# Table of bulk modulus, density and shear modulus for crystals that contain carbon

The table holds calculated bulk modulus, density and shear modulus for 10 crystals that contain carbon. The method was PET-OMat-S, and the program was UPET 0.3.1.

| crystal | structure | bulk modulus (GPa) | density (g/cm³) | shear modulus (GPa) |
|---|---|---|---|---|
| HfTa4NbC6 | Cmmm | 293.1 | 12.90 | 180 |
| TaNbV2C4 | C2/m | 281.2 | 8.61 | 177 |
| Hf4TiCrC2N4 | Amm2 | 236.2 | 10.93 | 155 |
| NbSi4C5 | R3m | 197.3 | 3.91 | 98 |
| ZrTaAlC | P6_3mc | 147.7 | 8.15 | 100 |
| HfSn3C4 | P-43m | 123.8 | 7.34 | 62 |
| Si3Ge2Sn2PbC4 | P1 | 88.2 | 5.80 | 37 |
| HgGeB2C | Pmn2_1 | 83.8 | 6.83 | 37 |
| Ge2Pb3C | P3m1 | 42.0 | 7.52 | 17 |
| MgSb2C2 | P-3m1 | 31.2 | 5.13 | 20 |

- HfTa4NbC6 has the highest density in the table, 12.90 g/cm³. The lowest density belongs to NbSi4C5, with 3.91 g/cm³.
- Crystals with a higher shear modulus mostly have a higher density as well.
- Compare NbSi4C5 and Ge2Pb3C. The shear modulus is higher for NbSi4C5, 98 GPa against 17 GPa. Still, the density of NbSi4C5 is lower, 3.91 g/cm³ against 7.52 g/cm³.
- 3 crystals in the table contain hafnium. Their mean density is 10.39 g/cm³. The other crystals have a mean density of 6.56 g/cm³.

Whether all of these crystals can be made is not shown by calculations of this kind. Some exist only on paper.